**Crystals that contain carbon, calculated density of states near the Fermi level and formation energy**

In the table below, 12 crystals that contain carbon are listed together with their density of states near the Fermi level and formation energy, which were calculated with LDA using Quantum ESPRESSO 7.5. The mean atomic mass is determined by the formula alone and does not come from the calculations.

```
crystal    structure  DOS within 0.2 eV of the Fermi level (states/eV per atom)  mean atomic mass (u)  formation energy (eV/atom)
Ta3NbC4         R-3m                                                      0.339                 85.47                     -0.6699
HfTi2CN2       P-3m1                                                      0.323                 52.37                     -1.7881
TiTa3C4         P3m1                                                      0.509                 79.85                     -0.0670
Hf2TiC3       I4/mmm                                                      0.136                 73.48                     -0.9426
ReMoTe2C2       P2/m                                                      0.475                 93.56                      0.8580
ZrTi2C3       I4/mmm                                                      0.134                 37.17                     -0.8516
ZrHf2CN2        Imm2                                                      0.261                 81.37                     -1.8422
Zn3CS           Pmmm                                                      0.072                 48.04                      0.1982
GeSn4C          Imm2                                                      0.306                 93.25                      0.6059
TiC        rock salt                                                      0.149                 29.94                     -0.9594
Zn3TeC          Pmmm                                                      0.220                 67.15                      0.3879
Zr4HfCN4        R-3m                                                      0.299                 61.14                     -1.9560
```

As a rule, the crystals with the higher mean atomic mass are also those with the higher density of states near the Fermi level. Hf2TiC3 and HfTi2CN2 run against this tendency. Although Hf2TiC3 has the higher mean atomic mass (73.48 u, compared with 52.37 u for HfTi2CN2), its density of states near the Fermi level of 0.136 states/eV per atom is lower than the 0.323 states/eV per atom of HfTi2CN2. Although the mean atomic mass of TiTa3C4 (79.85 u) is close to that of ZrHf2CN2 (81.37 u), their density of states near the Fermi level differs clearly: 0.509 states/eV per atom against 0.261 states/eV per atom.